### Crystals that contain nickel: Fermi velocity, maximum atomic spin moment, degree of spin polarisation near the Fermi level and density of states near the Fermi level

The table lists Fermi velocity, maximum atomic spin moment, degree of spin polarisation near the Fermi level and density of states near the Fermi level for 6 crystals that contain nickel. All values were calculated with rSCAN in Quantum ESPRESSO 7.5. Before these calculations, the crystal structures had been relaxed with another method, PBE.

```json
[
  {"crystal": "NiPd", "structure": "C2/m", "mean Fermi velocity (×10⁵ m/s)": 2.64, "max. spin moment of an atom (μB)": 0.923, "degree of spin polarisation (%)": 80.7, "DOS within 0.2 eV of the Fermi level (states/eV per atom)": 1.3},
  {"crystal": "Ni2Pt", "structure": "Immm", "mean Fermi velocity (×10⁵ m/s)": 3.02, "max. spin moment of an atom (μB)": 0.861, "degree of spin polarisation (%)": 76.9, "DOS within 0.2 eV of the Fermi level (states/eV per atom)": 1.3},
  {"crystal": "NiPd", "structure": "CsCl type", "mean Fermi velocity (×10⁵ m/s)": 3.76, "max. spin moment of an atom (μB)": 0.923, "degree of spin polarisation (%)": 80.2, "DOS within 0.2 eV of the Fermi level (states/eV per atom)": 1.1},
  {"crystal": "NiPd", "structure": "R-3m", "mean Fermi velocity (×10⁵ m/s)": 3.71, "max. spin moment of an atom (μB)": 0.949, "degree of spin polarisation (%)": 70.3, "DOS within 0.2 eV of the Fermi level (states/eV per atom)": 0.9},
  {"crystal": "FeNiPdPt", "structure": "Pmmm", "mean Fermi velocity (×10⁵ m/s)": 3.90, "max. spin moment of an atom (μB)": 3.601, "degree of spin polarisation (%)": 55.2, "DOS within 0.2 eV of the Fermi level (states/eV per atom)": 0.6},
  {"crystal": "MnFeNi2", "structure": "Pmmm", "mean Fermi velocity (×10⁵ m/s)": 4.68, "max. spin moment of an atom (μB)": 3.764, "degree of spin polarisation (%)": 50.0, "DOS within 0.2 eV of the Fermi level (states/eV per atom)": 0.6}
]
```

Of all the crystals here, MnFeNi2 has the largest maximum atomic spin moment. Its value is 3.764 μB. The smallest maximum atomic spin moment is that of Ni2Pt, 0.861 μB. Look at maximum atomic spin moment and density of states near the Fermi level side by side. A larger maximum atomic spin moment usually comes with a lower density of states near the Fermi level.